### Table of substitution energy, maximum atomic spin moment and distance to the site's neighbours for point defects in crystals that contain hafnium

The table below lists the substitution energy, maximum atomic spin moment and distance to the site's neighbours of 11 point defects in crystals that contain hafnium. All values were calculated with PBE in the unnamed plane-wave code.

| crystal | crystal structure | defect | substitution energy (eV) | max. spin moment of an atom (μB) | mean distance to neighbours (Å) |
|---|---|---|---|---|---|
| MgHfSi2O7 | C2 | Ga-doped, cell of 33 atoms | 5.305 | 0.1 | 1.864 |
| Hf2TiVN4 | P2/m | Sn-doped, cell of 32 atoms | 5.253 | 1.4 | 2.214 |
| HfO2 | Pca2_1 | N-doped, cell of 24 atoms | 5.221 | 0.6 | 2.159 |
| HfGe5N8 | Pm | C-doped, cell of 28 atoms | 2.274 | 0.4 | 1.925 |
| ZrHfTi2O8 | Pmm2 | In-doped, cell of 24 atoms | 6.629 | 0.5 | 2.173 |
| ZrHfSi2O8 | I-4 | P-doped, cell of 24 atoms | 7.904 | 0.3 | 2.171 |
| HfTiSi2 | Pmc2_1 | Mn-doped, cell of 32 atoms | 1.884 | 2.9 | 2.671 |
| HfTi2WO8 | Cmm2 | Bi-doped, cell of 24 atoms | 5.138 | 0.5 | 2.298 |
| Hf2TiSnO8 | P2 | N-doped, cell of 48 atoms | 5.170 | 0.6 | 2.097 |
| HfFe2 | cubic Laves | Co-doped, cell of 24 atoms | 0.014 | 1.9 | 2.474 |
| Zr3Hf3N4O6 | Cm | C-doped, cell of 32 atoms | 4.230 | 0.4 | 2.183 |

No crystal here exceeds Mn-doped HfTiSi2 in maximum atomic spin moment, which reaches 2.9 μB, and none falls below Ga-doped MgHfSi2O7, which comes to 0.1 μB. In most pairs of crystals, the one with the larger maximum atomic spin moment also has the larger distance to the site's neighbours. The tendency does not hold for N-doped Hf2TiSnO8 compared with C-doped Zr3Hf3N4O6. With 0.6 μB its maximum atomic spin moment is larger than the 0.4 μB of C-doped Zr3Hf3N4O6, while its distance to the site's neighbours of 2.097 Å is smaller than 2.183 Å. The comparison of N-doped HfO2 with In-doped ZrHfTi2O8 shows yet another exception of the same kind. With 0.6 μB, N-doped HfO2 has the larger maximum atomic spin moment (against 0.5 μB for In-doped ZrHfTi2O8), and still its distance to the site's neighbours, 2.159 Å, is smaller than the 2.173 Å obtained for In-doped ZrHfTi2O8. For the 7 crystals that contain oxygen, the maximum atomic spin moment averages 0.4 μB. The others average 1.6 μB.